**Calculated densities of states near the Fermi level of crystals that contain nitrogen**

Below are calculated values of densities of states near the Fermi level for 8 crystals that contain nitrogen. The calculations used r2SCAN+rVV10 in VASP 6.6.1. PBE was used for the preceding structure relaxation. The mean atomic mass is given for reference. It follows from the formula alone.

```
crystal	structure	DOS within 0.2 eV of the Fermi level (states/eV per atom)	mean atomic mass (u)
Al3GaAs2N2	Fmm2	0.12	41.1
ZrN	rock salt	0.33	52.6
AlGa2InAs2N2	P3m1	0.17	57.4
Zr4HfC2N3	R-3m	0.23	60.9
Nb5VN3	Cm	0.42	61.9
TaVN2	P3m1	0.44	65.0
ZrHf4N5	Immm	0.29	87.5
WN	WC type	0.50	98.9
```

The density of states near the Fermi level ranges from 0.12 states/eV per atom for Al3GaAs2N2 to 0.50 states/eV per atom for WN. In this table, the mean atomic mass tends to be higher where the density of states near the Fermi level is higher. Compare ZrN with Zr4HfC2N3. The density of states near the Fermi level of ZrN is higher, at 0.33 states/eV per atom versus 0.23 states/eV per atom. Its mean atomic mass, at 52.6 u versus 60.9 u, is lower all the same.